Listed below are 7 crystals that contain molybdenum with their minimum direct gaps. The values were calculated in VASP at the mBJ level. The geometries used here came from an earlier relaxation with rev-vdW-DF2. The mean atomic mass in the table was not a result of the calculations but followed from the formula.

```json
[
  {"crystal": "MoO3 (P2_1/m)", "mean atomic mass (u)": 36, "minimum direct gap (eV)": 3.32},
  {"crystal": "MoS2 (P6_3/mmc)", "mean atomic mass (u)": 53, "minimum direct gap (eV)": 1.68},
  {"crystal": "WMo3S8 (Imm2)", "mean atomic mass (u)": 61, "minimum direct gap (eV)": 1.64},
  {"crystal": "MoSe2 (P6_3/mmc)", "mean atomic mass (u)": 85, "minimum direct gap (eV)": 1.42},
  {"crystal": "WMo3Se8 (Imm2)", "mean atomic mass (u)": 92, "minimum direct gap (eV)": 1.27},
  {"crystal": "W3MoSe8 (Pmm2)", "mean atomic mass (u)": 107, "minimum direct gap (eV)": 1.23},
  {"crystal": "WMoTe3S (P3m1)", "mean atomic mass (u)": 116, "minimum direct gap (eV)": 0.78}
]
```

No crystal in the table had a minimum direct gap above that of MoO3, which was 3.32 eV, or below that of WMoTe3S, which was 0.78 eV. The minimum direct gaps and the mean atomic masses put the crystals in opposite orders, with no exception.